### Effective electron mass and band gap of crystals that contain silicon

Here are effective electron mass and band gap for 13 crystals that contain silicon. Every value was calculated with r2SCAN+rVV10, using VASP 6.6.1. Structures came from an earlier relaxation with PBEsol.

```
crystal            electron mass (mₑ)  band gap (eV)
Si3Ge4Sn3 (Cm)                  0.140           0.36
SiTeO4 (Cmmm)                   0.948           0.36
Cd2SiGeN4 (P2_1)                0.229           1.77
HfTiSi2O8 (Imm2)                2.144           2.29
SiGe2SnO8 (C2/m)                0.277           2.54
HfSiSn2O8 (Cmm2)                0.335           2.66
Hf2TiSiO8 (Imm2)                1.513           2.71
Zr3Si3N8 (R3)                   1.078           2.89
Hf3Si3N8 (R3)                   1.064           3.21
ZrSiO4 (P2_12_12)               0.989           3.63
Si3SnO8 (Immm)                  0.355           4.37
Al2SiO5 (Pnnm)                  0.460           5.44
Si2CO6 (C222)                   0.532           6.48
```

Band gap and effective electron mass show no clear relation here. Averaged over the 3 crystals that contain germanium, the effective electron mass is 0.215 mₑ, compared with 0.942 mₑ for the rest.